For 9 crystals of space group Cm, the effective electron mass and effective hole mass were calculated with LDA, using GPAW. The results are given in the following table. Before these calculations, the structures were relaxed with PBE+D3(BJ), which is not the method used here. The column for mean atomic mass is obtained from the formula of each crystal and not from the calculations.

<table>
<tr><th>crystal</th><th>mean atomic mass (u)</th><th>electron mass (mₑ)</th><th>hole mass (mₑ)</th></tr>
<tr><td>BeSnS2</td><td>48</td><td>0.478</td><td>0.450</td></tr>
<tr><td>As4P3Br3</td><td>63</td><td>0.290</td><td>0.704</td></tr>
<tr><td>As4Se3S3</td><td>63</td><td>0.159</td><td>0.349</td></tr>
<tr><td>Ga2In4Se3S3</td><td>78</td><td>0.225</td><td>0.346</td></tr>
<tr><td>Sn3Se4S2</td><td>82</td><td>0.279</td><td>0.561</td></tr>
<tr><td>AlGa2In3Se6</td><td>82</td><td>0.189</td><td>0.279</td></tr>
<tr><td>Ga2TeSe</td><td>87</td><td>0.081</td><td>0.144</td></tr>
<tr><td>BiSb3Te3S3</td><td>105</td><td>0.210</td><td>0.430</td></tr>
<tr><td>Y2Bi2Te3Se3</td><td>122</td><td>0.194</td><td>0.362</td></tr>
</table>

The effective hole mass ranges from 0.144 mₑ for Ga2TeSe to 0.704 mₑ for As4P3Br3. A larger effective electron mass mostly goes together with a larger effective hole mass in this table. One departure from this concerns Ga2In4Se3S3 and Y2Bi2Te3Se3. Although the effective electron mass of Ga2In4Se3S3 is larger, at 0.225 mₑ against 0.194 mₑ, its effective hole mass is smaller, at 0.346 mₑ against 0.362 mₑ. Averaged over the 3 crystals that contain gallium, the effective hole mass is 0.256 mₑ, against 0.476 mₑ for the remaining crystals.